# Values of density and volume per atom for a set of crystals of two elements

The table lists density and volume per atom for 19 crystals of two elements, calculated with PBE+D3 in VASP. A note on the mass column. No calculation is needed for it. It comes from the chemical formula alone.

```
crystal     structure  density (g/cm³)  mean atomic mass (u)  volume per atom (Å³)
Li2Se    antifluorite             3.03                  31.0                  16.9
AlCl        rock salt             1.74                  31.2                  29.9
TiSi2            Fddd             4.22                  34.7                  13.7
FeO         rock salt             6.06                  35.9                   9.8
CoO           WC type             6.73                  37.5                   9.2
GaN          wurtzite             6.01                  41.9                  11.6
BeTe      zinc blende             5.09                  68.3                  22.3
GaAs         wurtzite             5.17                  72.3                  23.2
InAs      zinc blende             5.45                  94.9                  28.9
HfC         rock salt            12.83                  95.3                  12.3
GaSb      zinc blende             5.41                  95.7                  29.4
TaN         NiAs type            15.07                  97.5                  10.7
FeI2        CdI2 type             5.51                 103.2                  31.1
TaSe2       CdI2 type             8.59                 113.0                  21.8
InTe        rock salt             6.62                 121.2                  30.4
HoSe        rock salt             8.36                 122.0                  24.2
In2Au    antifluorite             9.81                 142.2                  24.1
HgTe      zinc blende             7.75                 164.1                  35.1
PbTe        rock salt             8.05                 167.4                  34.5
```

Start with the extremes. TaN has the highest density in the table, at 15.07 g/cm³. AlCl has the lowest, at 1.74 g/cm³. The density and the mean atomic mass tend to rise together in this table. A crystal with a higher density will most often have a higher mean atomic mass. A few may break the pattern. Here is a case that breaks the rule. CoO has a density of 6.73 g/cm³, GaSb one of 5.41 g/cm³. So the density is higher for CoO. Its mean atomic mass is 37.5 u, though, and that is lower than 95.7 u for GaSb. The lower density of GaSb comes from roomier packing alone. Its volume per atom is 29.4 Å³, against 9.2 Å³ for CoO. This outweighs its heavier atoms.